Computed net spin moment per atom outside the frozen 4f shells and formation energy for crystals that contain iron

Calculations with PBE in VASP 6.6.1 supply the net spin moment per atom outside the frozen 4f shells and formation energy of 9 crystals that contain iron, which the following table sets side by side.

| crystal | net moment per atom, without frozen 4f (μB) | formation energy (eV/atom) |
|---|---|---|
| ErYFeSe4 (Cmc2_1) | 0.0 | -1.564 |
| TbFe3Ni6P5 (P6_3/mmc) | 0.0 | -0.641 |
| Er4Ga12Fe (Im-3m) | 0.1 | -0.513 |
| Tb2Zn8Fe (P4/mmm) | 0.1 | -0.117 |
| TmFeNiSi3 (I4/mmm) | 0.3 | -0.617 |
| SmEr2In4Fe2 (P-1) | 0.4 | -0.176 |
| HoCrFeSi2 (Pbcm) | 0.6 | -0.394 |
| DyGa4Fe6Au2 (Immm) | 1.0 | -0.203 |
| DyCd2Fe4 (I4/mcm) | 1.3 | 0.163 |

Where the net spin moment per atom outside the frozen 4f shells is larger, the formation energy tends to be higher too. The trend does not hold for HoCrFeSi2 and Tb2Zn8Fe. The net spin moment per atom outside the frozen 4f shells of HoCrFeSi2 (0.6 μB) exceeds that of Tb2Zn8Fe (0.1 μB), while the formation energy of HoCrFeSi2 (-0.394 eV/atom) is lower than the -0.117 eV/atom of Tb2Zn8Fe.